Calculations with PET-OMAD-S in UPET gave the mean nearest-neighbour distance and surface energy of 9 films with (001) faces that contain carbon, which are collected in this table.

\begin{tabular}{lrrrr}
\hline
crystal & crystal structure & film & mean nearest-neighbour distance (Å) & surface energy (J/m²) \\
\hline
Li2CO3(001) & C2/c & 11.5 Å & 1.4837 & 0.203 \\
Hf2NbC3(001) & I4/mmm & 13.6 Å & 2.2137 & 1.815 \\
ScC(001) & rock salt & 9.3 Å & 2.2991 & 1.376 \\
MgC2(001) & I4/mmm & 5.6 Å & 1.5668 & 1.062 \\
LaC2(001) & I4/mmm & 16.3 Å & 1.7337 & 0.756 \\
Mo2C(001) & Pbcn & 7.8 Å & 2.0653 & 3.369 \\
Si2C(001) & Fd-3m & 10.1 Å & 2.0012 & 0.907 \\
TiTa2C3(001) & Immm & 9.4 Å & 2.1328 & 3.992 \\
HfC(001) & rock salt & 7.0 Å & 2.2473 & 1.925 \\
\hline
\end{tabular}

Where the mean nearest-neighbour distance was larger, the surface energy was usually higher too. One counterexample was ScC(001), whose mean nearest-neighbour distance of 2.2991 Å was larger than that of Mo2C(001), at 2.0653 Å. Its surface energy, 1.376 J/m², was nevertheless lower than the 3.369 J/m² found for Mo2C(001). The largest mean nearest-neighbour distance in the table, 2.2991 Å, was found for ScC(001). The smallest, 1.4837 Å, was found for Li2CO3(001).